### Computed maximum gap near the Fermi level and maximum atomic spin moment for nitrogen-doped crystals that contain oxygen

We report here the maximum gap near the Fermi level and maximum atomic spin moment of 9 nitrogen-doped crystals that contain oxygen, as calculated at the r2SCAN+rVV10 level in the unnamed plane-wave code. The structures were not relaxed in this step but had already been optimised with r2SCAN.

| crystal | crystal structure | defect | max. gap near the Fermi level (eV) | max. spin moment of an atom (μB) |
|---|---|---|---|---|
| MnHO2 | P2_1/c | N-doped, cell of 32 atoms | 0.63 | 3.2 |
| CuPb2TeO6 | I4/m | N-doped, cell of 50 atoms | 0.77 | 0.7 |
| MnAlO3 | P-1 | N-doped, cell of 30 atoms | 1.04 | 3.2 |
| Nb2Cu3O8 | P-1 | N-doped, cell of 26 atoms | 1.18 | 0.7 |
| Zn4SiSnO8 | F-43m | N-doped, cell of 56 atoms | 1.33 | 0.4 |
| ZnCr2O4 | I4_1/amd | N-doped, cell of 28 atoms | 1.55 | 2.4 |
| Al2Ga2GeO8 | C2/m | N-doped, cell of 26 atoms | 2.06 | 0.6 |
| HfTiO4 | P2_1/m | N-doped, cell of 24 atoms | 2.20 | 0.6 |
| AlHO2 | Pa-3 | N-doped, cell of 32 atoms | 3.96 | 0.4 |

At 3.96 eV, the maximum gap near the Fermi level of N-doped AlHO2 is the largest in the set. The smallest value, 0.63 eV, belongs to N-doped MnHO2. The maximum gap near the Fermi level broadly decreases as the maximum atomic spin moment increases across the table. This tendency is not without exceptions. N-doped Al2Ga2GeO8 has a larger maximum atomic spin moment than N-doped Zn4SiSnO8 (0.6 μB against 0.4 μB), yet its maximum gap near the Fermi level is larger (2.06 eV against 1.33 eV). Averaged over the 3 crystals that contain aluminium, the maximum gap near the Fermi level is 2.35 eV. For the other crystals the mean is 1.28 eV.